**Results for crystals of space group C222: formation energies**

This memo collects calculated formation energies for 15 crystals of space group C222. The calculations were run with PBE in VASP 6.6.1. No calculation was needed for the mean atomic mass, since it follows from the formula.

```json
[
  {"crystal": "Ge2CO6", "mean atomic mass (u)": 28.1, "formation energy (eV/atom)": -1.25},
  {"crystal": "MgFeNi2B2", "mean atomic mass (u)": 36.5, "formation energy (eV/atom)": -0.28},
  {"crystal": "Ti8SeC2S", "mean atomic mass (u)": 43.2, "formation energy (eV/atom)": -0.50},
  {"crystal": "Zr3HfO8", "mean atomic mass (u)": 48.3, "formation energy (eV/atom)": -3.48},
  {"crystal": "Mg4MnPt", "mean atomic mass (u)": 57.9, "formation energy (eV/atom)": -0.24},
  {"crystal": "Ca2MnZn2Ga9", "mean atomic mass (u)": 63.8, "formation energy (eV/atom)": -0.18},
  {"crystal": "GePb2O6", "mean atomic mass (u)": 64.8, "formation energy (eV/atom)": -0.82},
  {"crystal": "Ge2Se6C", "mean atomic mass (u)": 70.1, "formation energy (eV/atom)": 0.29},
  {"crystal": "Zr8Co3Cu", "mean atomic mass (u)": 80.8, "formation energy (eV/atom)": -0.23},
  {"crystal": "ZnGa8Pt", "mean atomic mass (u)": 81.8, "formation energy (eV/atom)": -0.13},
  {"crystal": "Nb8ZnCo3", "mean atomic mass (u)": 82.1, "formation energy (eV/atom)": -0.09},
  {"crystal": "Ge2BiSb3Se8", "mean atomic mass (u)": 96.5, "formation energy (eV/atom)": -0.18},
  {"crystal": "Ge2Te6C", "mean atomic mass (u)": 102.5, "formation energy (eV/atom)": 0.49},
  {"crystal": "MnMoSn2Pb2", "mean atomic mass (u)": 133.8, "formation energy (eV/atom)": 0.18},
  {"crystal": "AuHgPb8", "mean atomic mass (u)": 205.5, "formation energy (eV/atom)": 0.02}
]
```

In most cases, a higher mean atomic mass goes together with a higher formation energy. Comparing Ge2BiSb3Se8 with Ge2Se6C shows an exception. The mean atomic mass of Ge2BiSb3Se8 is higher (96.5 u against 70.1 u), while its formation energy is lower (-0.18 eV/atom against 0.29 eV/atom). Of the crystals in the table, Ge2Te6C has the highest formation energy, at 0.49 eV/atom, and Zr3HfO8 has the lowest, at -3.48 eV/atom.